This report covers 6 crystals of space group P-42_1m. Their density, band gap and mean nearest-neighbour distance were obtained from LDA calculations carried out with VASP. Unlike the other columns, the mean atomic mass needs no calculation. It follows from the formula.

```
crystal  density (g/cm³)  band gap (eV)  mean atomic mass (u)  mean nearest-neighbour distance (Å)
SiGeO4               5.4           3.26                    27                                1.787
SnSiO4               6.0           2.24                    35                                1.825
HfTiO4               7.2           2.37                    48                                1.957
NbMoO4               6.3           0.00                    42                                1.974
TaMoO4               8.5           0.00                    57                                1.975
NaGe5                5.3           0.00                    64                                2.527
```

In the mean nearest-neighbour distance column the two ends are NaGe5 and SiGeO4: NaGe5 has the largest mean nearest-neighbour distance with 2.527 Å, and SiGeO4 the smallest mean nearest-neighbour distance with 1.787 Å. There is a tendency in the table: a higher mean atomic mass mostly comes with a larger mean nearest-neighbour distance. The tendency does not hold for HfTiO4 and NbMoO4. The mean atomic mass of HfTiO4 is higher, 48 u compared with 42 u, but its mean nearest-neighbour distance, 1.957 Å, is smaller than that of NbMoO4, 1.974 Å.